Calculated maximum atomic spin moment, density of states near the Fermi level and formation energy for crystals with the cubic perovskite structure

This entry records maximum atomic spin moment, density of states near the Fermi level and formation energy of 9 crystals with the cubic perovskite structure. The values were calculated with PBEsol, using Quantum ESPRESSO.

```json
[
  {"crystal": "SrVO3", "max. spin moment of an atom (μB)": 0.0, "DOS within 0.2 eV of the Fermi level (states/eV per atom)": 0.3, "formation energy (eV/atom)": -2.8892},
  {"crystal": "CsTiF3", "max. spin moment of an atom (μB)": 1.3, "DOS within 0.2 eV of the Fermi level (states/eV per atom)": 0.7, "formation energy (eV/atom)": -2.7756},
  {"crystal": "BaCrO3", "max. spin moment of an atom (μB)": 1.6, "DOS within 0.2 eV of the Fermi level (states/eV per atom)": 0.7, "formation energy (eV/atom)": -2.4052},
  {"crystal": "CaNiF3", "max. spin moment of an atom (μB)": 1.1, "DOS within 0.2 eV of the Fermi level (states/eV per atom)": 0.4, "formation energy (eV/atom)": -2.1761},
  {"crystal": "SrCoO3", "max. spin moment of an atom (μB)": 1.8, "DOS within 0.2 eV of the Fermi level (states/eV per atom)": 0.6, "formation energy (eV/atom)": -1.8275},
  {"crystal": "NiHgF3", "max. spin moment of an atom (μB)": 1.7, "DOS within 0.2 eV of the Fermi level (states/eV per atom)": 0.5, "formation energy (eV/atom)": -1.2038},
  {"crystal": "LaFeS3", "max. spin moment of an atom (μB)": 2.2, "DOS within 0.2 eV of the Fermi level (states/eV per atom)": 0.7, "formation energy (eV/atom)": -1.1649},
  {"crystal": "InFeO3", "max. spin moment of an atom (μB)": 2.3, "DOS within 0.2 eV of the Fermi level (states/eV per atom)": 0.4, "formation energy (eV/atom)": -1.1139},
  {"crystal": "GaFeO3", "max. spin moment of an atom (μB)": 2.2, "DOS within 0.2 eV of the Fermi level (states/eV per atom)": 0.4, "formation energy (eV/atom)": -0.9482}
]
```

A tendency showed between formation energy and maximum atomic spin moment: the two mostly rose together. The comparison of CaNiF3 with CsTiF3 ran the other way. With -2.1761 eV/atom against -2.7756 eV/atom, CaNiF3 had the higher formation energy, yet its maximum atomic spin moment of 1.1 μB was smaller than the 1.3 μB of CsTiF3. Crystals that contain iron, 3 in all, averaged 2.2 μB in maximum atomic spin moment, against 1.2 μB for the remaining ones.